# Computed minimum optical phonon frequency, elastic constant C44 and Young's modulus for a set of crystals that contain bromine

In this example we consider 9 crystals that contain bromine. For each of them the minimum optical phonon frequency, elastic constant C44 and Young's modulus were calculated at the PBE+D3(BJ) level using the unnamed code, and the results are collected in the following table.

| crystal | structure | min. optical phonon at Γ (cm⁻¹) | C44 (GPa) | Young's modulus (GPa) |
|---|---|---|---|---|
| Au2BrF | I4_1md | 45 | 4 | 14.95 |
| Sc2Br3F3 | R3 | 58 | 1 | 21.22 |
| Sc2Br3Cl3 | R3 | 62 | 4 | 21.47 |
| NaInBr4 | P3m1 | 32 | 10 | 21.64 |
| Sc2I3Br3 | R3 | 47 | 5 | 22.30 |
| Ca2BrCl3 | P3m1 | 27 | 5 | 23.20 |
| Cd2BrCl3 | P3m1 | 21 | 5 | 24.56 |
| Zn2BrCl3 | P3m1 | 21 | 5 | 29.30 |
| Mg2BrCl3 | P3m1 | 25 | 5 | 30.70 |

Compare Sc2Br3Cl3 with NaInBr4. With a Young's modulus of 21.47 GPa and 21.64 GPa respectively, they are very close in this respect, whereas the minimum optical phonon frequency is 62 cm⁻¹ for Sc2Br3Cl3 and 32 cm⁻¹ for NaInBr4. Broadly speaking, the minimum optical phonon frequency decreases as the Young's modulus increases in this set, so that a higher Young's modulus generally means a lower minimum optical phonon frequency. The tendency does not hold for every pair. Compare Sc2Br3Cl3 and Au2BrF: Sc2Br3Cl3 has the higher Young's modulus (21.47 GPa against 14.95 GPa), while its minimum optical phonon frequency is higher (62 cm⁻¹ against 45 cm⁻¹).